# Distance to the site's neighbours and change in volume per atom for a set of point defects in crystals that contain boron

The distance to the site's neighbours and change in volume per atom given here for 11 point defects in crystals that contain boron were calculated, with PBEsol as the method and VASP 6.6.1 as the code.

\begin{tabular}{lrrrr}
\hline
crystal & crystal structure & defect & mean distance to neighbours (Å) & change in volume (\%) \\
\hline
CoNiB2 & Amm2 & 25\% C & 1.648 & -0.764 \\
LuNi2B2C & I4/mmm & S-doped, cell of 30 atoms & 1.679 & 2.442 \\
CaB2H8 & P4\_2/m & 25\% Zn & 1.759 & 7.099 \\
B6P5N & Cm & Si-doped, cell of 48 atoms & 1.846 & 1.835 \\
AlB2Sb2As & P3m1 & Ge-doped, cell of 24 atoms & 2.040 & -0.212 \\
GaIn6BN8 & P-42m & 8.33\% Sn & 2.077 & 0.416 \\
CrB4 & Immm & 16.7\% V & 2.171 & 0.965 \\
AlBSbN & R3m & 14.3\% Zn & 2.190 & 0.426 \\
Al4BSbAs4 & Cm & Ge-doped, cell of 30 atoms & 2.552 & 0.202 \\
Al4B2Sb3As3 & P3m1 & Sn-doped, cell of 36 atoms & 2.571 & -0.400 \\
LaB6 & Pm-3m & Sr-doped, cell of 28 atoms & 3.045 & 0.616 \\
\hline
\end{tabular}

Of all entries, Sr-doped LaB6 has the largest distance to the site's neighbours (3.045 Å), while CoNiB2 with 25% C has the smallest (1.648 Å). Sorting by the distance to the site's neighbours does not put the change in volume per atom in any recognisable order here. Although the distance to the site's neighbours of CoNiB2 with 25% C (1.648 Å) is close to that of S-doped LuNi2B2C (1.679 Å), their change in volume per atom differs clearly, -0.764 % for CoNiB2 with 25% C and 2.442 % for S-doped LuNi2B2C.